Worked example: band gap, mean nearest-neighbour distance and electron affinity of single layers that contain sulfur

Here we look at 19 single layers that contain sulfur. Their band gap, mean nearest-neighbour distance and electron affinity, given in the table, come from calculations with r2SCAN carried out in the unnamed plane-wave code.

```
crystal      band gap (eV)  mean nearest-neighbour distance (Å)  electron affinity (eV)
PtSnSe2S2             0.98                                2.478                   4.797
HfSnS4                0.71                                2.550                   6.225
Al6Se5S               2.29                                2.416                   3.786
TiS3                  0.53                                2.245                   5.039
ZnGa2S4               1.69                                2.277                   3.810
Sc6Te4Se4S            0.81                                2.739                   4.960
GaS                   2.80                                2.333                   3.664
GaIn3Te2SeS           1.75                                2.586                   4.169
SnS2                  1.97                                2.575                   5.166
Ga3Te2S               2.02                                2.470                   3.490
TiS2                  0.35                                2.424                   5.768
SiS2                  3.83                                2.130                   3.031
HfTeS                 0.28                                2.663                   4.577
Ti2PtSe3S3            0.40                                2.414                   5.329
BaBiS2F               1.27                                2.618                   4.288
MgTiP2S6              0.64                                2.154                   4.158
MnPS3                 0.93                                2.150                   4.827
Al2SeS                2.33                                2.382                   3.867
ZrSnS4                0.67                                2.560                   6.273
```

The electron affinity is largest for ZrSnS4, at 6.273 eV, and smallest for SiS2, at 3.031 eV. There is a general tendency for the band gap to be smaller in crystals whose electron affinity is larger, even if not every pair follows it.

SnS2 and MgTiP2S6 go against this tendency. SnS2 has the larger electron affinity (5.166 eV against 4.158 eV), yet its band gap is larger: 1.97 eV against 0.64 eV. The 4 crystals that contain tin have a mean electron affinity of 5.615 eV, while the others average 4.318 eV.